**Density, formation energy and volume per atom: values for crystals that contain lanthanum**

For each of 8 crystals that contain lanthanum, the table records the density, formation energy and volume per atom as calculated with PBEsol in VASP.

| crystal | structure | density (g/cm³) | formation energy (eV/atom) | volume per atom (Å³) |
|---|---|---|---|---|
| La4Si3O12 | R-3m | 6.81 | −3.231 | 10.7 |
| La2ScAlO6 | P4/mbm | 6.24 | −3.509 | 11.9 |
| SrLaCuBO5 | P4bm | 5.74 | −2.568 | 12.2 |
| LaLuAl2O6 | P2_1/c | 6.06 | −3.160 | 12.7 |
| La2CdSnO6 | P4/mmm | 7.10 | −2.171 | 14.2 |
| LaScPbO4 | I4mm | 7.42 | −2.838 | 14.5 |
| LaTaSe2O2 | R-3m | 7.69 | −1.687 | 18.3 |
| La2Zn6SiPb3 | P-6m2 | 8.32 | −0.042 | 22.0 |

There is a general tendency for the volume per atom to be larger in crystals with a higher density. One exception is La4Si3O12: its density of 6.81 g/cm³ is higher than the 5.74 g/cm³ of SrLaCuBO5, but its volume per atom, 10.7 Å³, is smaller than that of SrLaCuBO5, 12.2 Å³. The density of a crystal equals its mean atomic mass over its volume per atom. Taking the mass in u and the volume in Å³, the result is converted to g/cm³ by multiplying by 1.6605.